Calculated Young's modulus and density of crystals that contain cadmium

For 10 crystals that contain cadmium, the Young's modulus and density below were computed with PET-OMat-S+D3(BJ) using UPET.

```
crystal       structure  Young's modulus (GPa)  density (g/cm³)
Cd4AsPCl2            P1                  20.79            4.599
MnCdS2               Cm                  39.79            4.164
Lu2CdS4          spinel                  64.47            5.905
CdP2             I4_122                  62.83            4.396
Zn3Cd2SeS4          R3m                  61.31            4.674
Cd4HgTeSe4           Cm                  36.00            6.056
Cd6Te2SeS3         P31m                  32.90            5.315
Mn2Cd4Te3Se3         Pm                  32.72            5.422
Zn3CdTe2Se2        P3m1                  47.78            5.567
V2Cd2O7           Fd-3m                 226.98            5.779
```

The highest density belongs to Cd4HgTeSe4 (6.056 g/cm³), the lowest to MnCdS2 (4.164 g/cm³). Sorting by Young's modulus gives no clear order in density. Mean density: 5.590 g/cm³ for the 4 crystals that contain tellurium, 4.920 g/cm³ for the rest.